**Mean nearest-neighbour distance and density of crystals of space group F-43m, calculated values**

The table lists 10 crystals of space group F-43m. For each, the mean nearest-neighbour distance and density come from PET-MAD-S 1.6 calculations run in UPET 0.3.1.

```
crystal   mean nearest-neighbour distance (Å)  density (g/cm³)
Cu2AuSn                                  2.74           11.561
GaW4Te8                                  2.63            9.276
GaW4Se8                                  2.45            8.913
LiMgAuSn                                 2.86            7.974
GaW4S8                                   2.33            7.646
BaAlAuH6                                 1.95            5.284
InAlSb2                                  2.72            4.977
Li2CuGe                                  2.56            4.847
Na2CdSi                                  2.98            3.787
RbKWCl6                                  2.62            3.647
```

The mean nearest-neighbour distance is largest for Na2CdSi (2.98 Å) and smallest for BaAlAuH6 (1.95 Å). For this set, the mean nearest-neighbour distance and the density appear unrelated. For GaW4Te8 and RbKWCl6, the mean nearest-neighbour distance hardly differs (2.63 Å, 2.62 Å), while the density does (9.276 g/cm³, 3.647 g/cm³). Down one group, with the rest of the formula fixed, the mean nearest-neighbour distance rises at each step: GaW4S8 2.33 Å, GaW4Se8 2.45 Å, GaW4Te8 2.63 Å.